Calculations with PBEsol, carried out in VASP 6.6.1, provide the volume per atom and shear modulus of the 15 crystals of the CsCl type listed below.

```
crystal  volume per atom (Å³)  shear modulus (GPa)
BaZn                     31.7                   19
RbCl                     29.4                   12
GdMg                     27.0                   21
TlAg                     21.7                    3
InNi                     14.9                   45
FeSn                     14.7                   51
InCo                     14.5                   55
VW                       14.2                   70
ZnIr                     13.4                   88
TiNi                     13.1                   30
CuIr                     12.7                   61
TiCo                     12.6                   53
VCr                      11.9                   60
GaNi                     11.9                   48
MnSi                     10.6                  121
```

The largest volume per atom in the table belongs to BaZn (31.7 Å³). The smallest belongs to MnSi (10.6 Å³). As a rule, though not without exceptions, the crystals with the higher shear modulus are those with the smaller volume per atom. This does not hold for VW and GaNi. The shear modulus is 70 GPa for VW and 48 GPa for GaNi, whereas the volume per atom is 14.2 Å³ for VW and 11.9 Å³ for GaNi, so that the volume per atom of VW is larger.